Computed minimum direct gap, effective electron mass and effective hole mass for a set of crystals that contain nitrogen

Below we give the minimum direct gap, effective electron mass and effective hole mass for 11 crystals that contain nitrogen, as calculated with GLLB-SC in GPAW. The geometries stem from an earlier relaxation at the rev-vdW-DF2 level. Unlike the other columns, the mean atomic mass is not a calculated result. It follows from the formula alone.

```
crystal	structure	minimum direct gap (eV)	electron mass (mₑ)	mean atomic mass (u)	hole mass (mₑ)
MoSiN2Cl4	Amm2	3.237	1.515	36.7	1.672
ScB2N3	Fmm2	3.746	0.578	18.1	1.655
MoSiBr4N2	Amm2	3.030	1.350	59.0	1.159
MoSiH4N2	Amm2	2.991	1.798	19.5	1.070
BN	Fmm2	7.234	0.518	12.4	1.010
AlIn2N3	Cmcm	1.553	0.148	49.8	0.948
Ge2BrN	Pmn2_1	1.613	0.313	59.8	0.796
Ge2NF	Pmn2_1	1.462	0.275	44.6	0.769
Ge2IN	Pmn2_1	1.541	0.588	71.5	0.471
Al2B3PN4	Cm	1.617	0.731	17.3	0.416
B6SbN5	R32	1.933	0.895	21.4	0.386
```

A larger effective hole mass mostly goes with a larger minimum direct gap in this set. One exception is AlIn2N3: its effective hole mass is larger than that of B6SbN5 (0.948 mₑ against 0.386 mₑ), yet its minimum direct gap is smaller (1.553 eV against 1.933 eV). The largest effective hole mass belongs to MoSiN2Cl4 (1.672 mₑ) and the smallest effective hole mass to B6SbN5 (0.386 mₑ). We split the table into the 3 crystals that contain molybdenum and the others. Their mean effective hole mass is 1.300 mₑ and 0.806 mₑ, respectively.

These calculations do not show whether all of these crystals can be made, and some of them exist only on paper.